We calculated the minimum direct gaps for 7 crystals of space group Cmc2_1 with HSE06@PBE in GPAW 26.7.0. The results are given in the table. We took the crystal structures as previously relaxed with r2SCAN+D3(BJ). The column for mean atomic mass did not come from the calculations. It was worked out from the formula.

```
crystal  mean atomic mass (u)  minimum direct gap (eV)
ZrGeTe4                 112.4                    0.787
HgI2                    151.5                    3.023
HgBr2                   120.1                    3.339
HgCl2                    90.5                    4.208
H2O                       6.0                    7.684
AlHO2                    15.0                    7.351
BrF3                     34.2                    4.260
```

Crystals with a higher mean atomic mass mostly had a smaller minimum direct gap, though the tendency was not strict. For HgI2 compared with ZrGeTe4, the tendency was reversed. The mean atomic mass was 151.5 u against 112.4 u, while the minimum direct gap was 3.023 eV against 0.787 eV, so HgI2 had the higher mean atomic mass and still the larger minimum direct gap. At one end of the range stood H2O, with a minimum direct gap of 7.684 eV, the largest minimum direct gap in the table. At the other end stood ZrGeTe4, with 0.787 eV. The series HgCl2 4.208 eV, HgBr2 3.339 eV, HgI2 3.023 eV replaced a single element by the next one down its group, and each replacement lowered the minimum direct gap.